Below are 15 crystals of the NiAs type with their Fermi velocity and lattice parameter a, each calculated with r2SCAN using GPAW.

| crystal | mean Fermi velocity (×10⁵ m/s) | a (Å) |
|---|---|---|
| GaGe | 12.3 | 3.9798 |
| AuSn | 11.9 | 4.3513 |
| PdSn | 8.1 | 4.0802 |
| PdSb | 8.0 | 4.1094 |
| InAs | 7.5 | 3.9757 |
| WP | 7.1 | 3.2252 |
| MoN | 7.1 | 2.8503 |
| MnBi | 6.9 | 4.3031 |
| InP | 6.4 | 3.8533 |
| TaS | 6.2 | 3.2523 |
| CoAs | 5.1 | 3.5370 |
| HfC | 5.0 | 3.2646 |
| CoTe | 3.6 | 3.8608 |
| VS | 3.4 | 3.1882 |
| VN | 2.6 | 2.7533 |

Of all entries, GaGe has the highest Fermi velocity (12.3 ×10⁵ m/s) and VN the lowest Fermi velocity (2.6 ×10⁵ m/s). The table shows a tendency for the lattice parameter a to be larger when the Fermi velocity is higher. One exception involves MoN and CoTe. The Fermi velocity of MoN (7.1 ×10⁵ m/s) exceeds that of CoTe (3.6 ×10⁵ m/s), while its lattice parameter a (2.8503 Å) is smaller than that of CoTe (3.8608 Å).